Calculations with SevenNet-0+D3(BJ) in SevenNet give the formation energy, density and mean nearest-neighbour distance of 13 crystals that contain oxygen, collected in the table. The mean atomic mass is not a calculated result but follows from the chemical formula.

| crystal | structure | formation energy (eV/atom) | density (g/cm³) | mean atomic mass (u) | mean nearest-neighbour distance (Å) |
|---|---|---|---|---|---|
| YScAl2O6 | P-3m1 | −3.3466 | 4.2 | 28.4 | 1.925 |
| Ca3PbO | Pm-3m | −1.6691 | 5.1 | 68.7 | 2.601 |
| Ga3InO6 | Pc | −1.8208 | 6.8 | 42.0 | 1.977 |
| SiSn3O8 | P2 | −1.9573 | 6.4 | 42.7 | 1.910 |
| Li2GeO3 | Cmc2_1 | −2.0792 | 3.5 | 22.4 | 1.815 |
| Sr2TaGaO6 | C2/m | −2.8940 | 7.0 | 52.2 | 2.103 |
| Ca3GeO | Pm-3m | −1.7014 | 3.4 | 41.8 | 2.534 |
| GeSnO4 | I4_1/a | −1.6916 | 6.6 | 42.6 | 1.851 |
| TiGeO4 | Pmn2_1 | −2.4237 | 5.1 | 30.7 | 1.916 |
| Si3GeO8 | P321 | −2.5339 | 2.4 | 23.7 | 1.629 |
| MgNb2O6 | P2_12_12 | −2.6629 | 4.9 | 34.0 | 1.938 |
| Au2O3 | Fdd2 | −0.0566 | 10.9 | 88.4 | 2.013 |
| HfCd2SnO6 | C2/m | −2.0733 | 8.1 | 61.8 | 2.098 |

A higher mean atomic mass mostly goes with a higher density. The trend does not hold for Ca3PbO and Ga3InO6. Although the mean atomic mass of Ca3PbO is higher (68.7 u versus 42.0 u), its density, 5.1 g/cm³, is lower than that of Ga3InO6, 6.8 g/cm³.

Comparing Ca3PbO with Ga3InO6, the former has the heavier atoms yet the lower density. The difference in volume per atom, 22.2 Å³ versus 10.3 Å³, explains this. The density spans from 2.4 g/cm³ for Si3GeO8 to 10.9 g/cm³ for Au2O3. A mean density of 4.2 g/cm³ is found for the 5 crystals that contain germanium, against 6.7 g/cm³ for all others.